## Computed maximum zone-centre phonon frequency without LO shift, shear modulus and mean nearest-neighbour distance for a set of crystals that contain palladium

The table below lists the maximum zone-centre phonon frequency without LO shift, shear modulus and mean nearest-neighbour distance of 18 crystals that contain palladium, calculated with MEAM in LAMMPS. The mean atomic mass is determined by the formula of each crystal and is therefore independent of the calculations.

<table>
<tr><th>crystal</th><th>max. phonon at Γ, no LO shift (cm⁻¹)</th><th>shear modulus (GPa)</th><th>mean nearest-neighbour distance (Å)</th><th>mean atomic mass (u)</th></tr>
<tr><td>FePd (WC type)</td><td>176.49</td><td>44.5</td><td>2.669</td><td>81.1</td></tr>
<tr><td>FePd3 (I4/mmm)</td><td>194.83</td><td>45.2</td><td>2.705</td><td>93.8</td></tr>
<tr><td>AlPd8 (I4/mmm)</td><td>228.66</td><td>45.6</td><td>2.669</td><td>97.6</td></tr>
<tr><td>FePd3 (Pmmm)</td><td>196.24</td><td>45.6</td><td>2.717</td><td>93.8</td></tr>
<tr><td>FePd (P3m1)</td><td>224.29</td><td>46.8</td><td>2.599</td><td>81.1</td></tr>
<tr><td>Ni2Pd (P6_3/mmc)</td><td>284.88</td><td>54.1</td><td>2.453</td><td>74.6</td></tr>
<tr><td>Pd8Mo (I4/mmm)</td><td>208.91</td><td>55.8</td><td>2.747</td><td>105.3</td></tr>
<tr><td>Ni3Pd2 (I4/mmm)</td><td>282.21</td><td>70.3</td><td>2.548</td><td>77.8</td></tr>
<tr><td>Ni5Pd2 (C2/m)</td><td>259.42</td><td>70.7</td><td>2.568</td><td>72.3</td></tr>
<tr><td>Co5Pd3 (P-6m2)</td><td>294.63</td><td>74.8</td><td>2.534</td><td>76.7</td></tr>
<tr><td>Ni3Pd (P6_3/mmc)</td><td>272.10</td><td>77.7</td><td>2.540</td><td>70.6</td></tr>
<tr><td>Ni4Pd (R-3m)</td><td>292.65</td><td>78.5</td><td>2.509</td><td>68.2</td></tr>
<tr><td>Ni5Pd (C2/m)</td><td>288.14</td><td>79.8</td><td>2.501</td><td>66.6</td></tr>
<tr><td>Ni5Pd (P2/m)</td><td>302.48</td><td>80.9</td><td>2.508</td><td>66.6</td></tr>
<tr><td>Co6Pd (P-3m1)</td><td>319.65</td><td>90.2</td><td>2.499</td><td>65.7</td></tr>
<tr><td>Co3Pd2 (R-3m)</td><td>319.21</td><td>94.4</td><td>2.559</td><td>77.9</td></tr>
<tr><td>Co5Pd (P4/mmm)</td><td>295.84</td><td>101.5</td><td>2.513</td><td>66.8</td></tr>
<tr><td>Co5Pd3 (C2/m)</td><td>338.57</td><td>104.4</td><td>2.576</td><td>76.7</td></tr>
</table>

The data suggest a general tendency: where the shear modulus is higher, the maximum zone-centre phonon frequency without LO shift is usually higher too. An exception is Ni5Pd2. Its shear modulus (70.7 GPa) is higher than that of Ni2Pd (54.1 GPa), yet its maximum zone-centre phonon frequency without LO shift, 259.42 cm⁻¹, is lower than the 284.88 cm⁻¹ of Ni2Pd. Among the crystals in the table, Co5Pd3 (C2/m) has the highest maximum zone-centre phonon frequency without LO shift, at 338.57 cm⁻¹, and FePd (WC type) has the lowest maximum zone-centre phonon frequency without LO shift, at 176.49 cm⁻¹.